# Calculated distance to the site's neighbours and change in volume per atom for point defects in crystals that contain arsenic

This table lists the distance to the site's neighbours and change in volume per atom of 13 point defects in crystals that contain arsenic. The values were calculated with PBE in GPAW 26.7.0.

```
crystal      crystal structure                      defect  mean distance to neighbours (Å)  change in volume (%)
B2AsN                    P-4m2                       25% S                             1.97                  -2.3
BAs                zinc blende  Ge-doped, cell of 32 atoms                             2.10                   0.0
GaBAs2                    P3m1                      25% Te                             2.32                   8.2
CaFe2As2                I4/mmm                      25% Ru                             2.40                   2.9
Al3Ga5As8                 P3m1  Si-doped, cell of 48 atoms                             2.44                   0.3
Al3Ga2SbAs4                R3m  Zn-doped, cell of 30 atoms                             2.49                  -0.4
PtAs2                     Pa-3                     12.5% S                             2.51                  -0.2
Al2GaIn2As5                R3m  Si-doped, cell of 30 atoms                             2.52                  -0.3
Al2Ga2BiAs3                 Pm                    12.5% Cd                             2.68                   0.9
GaAs                  wurtzite  Pb-doped, cell of 36 atoms                             2.74                   2.8
InAs               zinc blende  Te-doped, cell of 32 atoms                             2.93                   2.5
NaCuAs                P6_3/mmc  Zr-doped, cell of 24 atoms                             3.01                  -6.2
K2AgAs                    Cmcm  Cs-doped, cell of 32 atoms                             3.82                   1.8
```

The table spans values of the distance to the site's neighbours from 1.97 Å to 3.82 Å. The top value is found for Cs-doped K2AgAs. The bottom value is found for B2AsN with 25% S. In this table, the change in volume per atom and the distance to the site's neighbours are not clearly related. The 3 crystals that contain boron have a mean distance to the site's neighbours of 2.13 Å. The other crystals have a mean distance to the site's neighbours of 2.75 Å.